### Calculated formation energy and Debye temperature of crystals that contain lead

The table lists the formation energy and Debye temperature of 9 crystals that contain lead, calculated with PBE in VASP 6.6.1.

| crystal | structure | formation energy (eV/atom) | elastic Debye temperature (K) |
|---|---|---|---|
| Ge3Pb | Cmcm | 0.1548 | 216.76 |
| KPbCl3 | cubic perovskite | -1.4497 | 160.81 |
| Si5Pb | P3m1 | 0.2455 | 350.01 |
| Ba2Sn3PbO9 | P4/mmm | -1.9147 | 454.38 |
| Li2PbAsN | P4/mmm | -0.0382 | 282.21 |
| HfTiPb2O6 | Fm-3m | -2.4400 | 385.34 |
| Pb2SeS | R-3m | -0.5544 | 209.30 |
| SnPbSe2 | R-3m | -0.4988 | 217.92 |
| Sn3PbTe4 | Pm-3m | -0.3165 | 204.83 |

Si5Pb has the highest formation energy in the table (0.2455 eV/atom), and HfTiPb2O6 has the lowest formation energy (-2.4400 eV/atom). No correlation between Debye temperature and formation energy can be identified from these values.